Calculations with MS2 in GPAW supply the minimum direct gaps of 12 crystals that contain oxygen, which the following table sets side by side. The atomic positions and cell shapes are relaxed beforehand with PBEsol. Unlike the other columns, the mean atomic mass needs no calculation beyond the formula itself.

| crystal | minimum direct gap (eV) | mean atomic mass (u) |
|---|---|---|
| BaZr2PbO6 (P4/mmm) | 3.597 | 62.3 |
| LaNbO4 (P-4m2) | 2.338 | 49.3 |
| GaInCu2O4 (P-3m1) | 1.404 | 47.0 |
| YNbO4 (P-4m2) | 2.441 | 41.0 |
| NaRhO2 (R-3m) | 2.156 | 39.5 |
| ScGaCu2O4 (P-3m1) | 1.925 | 38.2 |
| TiGeO4 (I4_1/a) | 3.114 | 30.7 |
| Sc2O3 (P-3m1) | 4.415 | 27.6 |
| Si2N2O (Cmc2_1) | 5.430 | 20.0 |
| SiO2 (P4_12_12) | 6.014 | 20.0 |
| SiO2 (P6_222) | 6.209 | 20.0 |
| SiO2 (I4_1/amd) | 7.431 | 20.0 |

- The largest minimum direct gap belongs to SiO2 (I4_1/amd) (7.431 eV) and the smallest to GaInCu2O4 (1.404 eV).
- The table shows an opposing tendency: a larger minimum direct gap usually goes with a lower mean atomic mass.
- Compare BaZr2PbO6 with ScGaCu2O4. The minimum direct gap is larger for BaZr2PbO6, 3.597 eV against 1.925 eV, and still the mean atomic mass of BaZr2PbO6 is higher: 62.3 u against 38.2 u.
- The 4 crystals that contain silicon have a mean minimum direct gap of 6.271 eV, while the others average 2.674 eV.